**Crystals that contain silicon: density, density of states near the Fermi level and volume per atom**

For 13 crystals that contain silicon, we calculated the density, density of states near the Fermi level and volume per atom with r2SCAN, using VASP 6.6.1. The results are collected in the table that follows.

| crystal | density (g/cm³) | DOS within 0.2 eV of the Fermi level (states/eV per atom) | volume per atom (Å³) |
|---|---|---|---|
| Pd5PtSi2Ge (Amm2) | 10.757 | 0.190 | 14.7 |
| TiNbW2Si4 (Pmm2) | 8.635 | 0.451 | 14.9 |
| Ti3NbSi2Ge2 (Pmmm) | 5.816 | 0.543 | 15.6 |
| NiPt3Si2Ge2 (Pm) | 11.652 | 0.288 | 15.1 |
| Pd4SiGe (P4/mmm) | 9.144 | 0.321 | 15.9 |
| MoSi3C4 (P3m1) | 4.331 | 0.217 | 10.9 |
| ScNbSi (Fmmm) | 5.209 | 0.466 | 17.6 |
| HfNiSi2 (Pmn2_1) | 8.770 | 0.255 | 13.9 |
| Si4GeSn3 (Cmm2) | 4.407 | 0.016 | 25.5 |
| SiGe2Sn (R3m) | 4.857 | 0.020 | 25.0 |
| Ni3PdSiGe (P3m1) | 8.823 | 0.531 | 12.0 |
| PdRuSiGe (P2_1) | 9.160 | 0.132 | 14.0 |
| TaWSi (Ima2) | 14.272 | 0.645 | 15.2 |

Of all the crystals in the table, Si4GeSn3 has the largest volume per atom, at 25.5 Å³, and MoSi3C4 has the smallest, at 10.9 Å³. The density does not appear to follow the volume per atom in any clear way for this set of crystals. A simple relation links these quantities. The density equals the mean atomic mass over the volume per atom, and when these are given in u and Å³, a factor of 1.6605 converts the result to g/cm³.